## The minimum direct gap, formation energy and mean nearest-neighbour distance of crystals that contain tungsten

The table lists the minimum direct gap, formation energy and mean nearest-neighbour distance of 7 crystals that contain tungsten. The values were calculated with PBE in VASP.

```
crystal   structure  minimum direct gap (eV)  formation energy (eV/atom)  mean nearest-neighbour distance (Å)
WO3            Pbcm                     1.14                     −2.1252                               1.8189
WTeO6          P4mm                     0.95                     −1.4214                               1.9060
Li2HfWS6         R3                     0.84                     −0.9120                               2.3805
Li2WSnS6         R3                     0.63                     −0.6242                               2.3978
WO3            Im-3                     0.61                     −2.1404                               1.9172
WSiGeS6          P2                     0.36                     −0.2021                               2.1824
WMoO6        P4/nmm                     0.18                     −2.0588                               1.8231
```

The formation energy ranges from −2.1404 eV/atom for WO3 (Im-3) to −0.2021 eV/atom for WSiGeS6. The table shows a tendency. The higher the formation energy, the larger the mean nearest-neighbour distance, in most cases. WMoO6 goes against this tendency when set beside WO3 (Im-3). Its formation energy is higher (−2.0588 eV/atom against −2.1404 eV/atom). Its mean nearest-neighbour distance is smaller (1.8231 Å against 1.9172 Å). The mean formation energy is −0.5794 eV/atom for the 3 crystals that contain sulfur. It is −1.9365 eV/atom for the rest.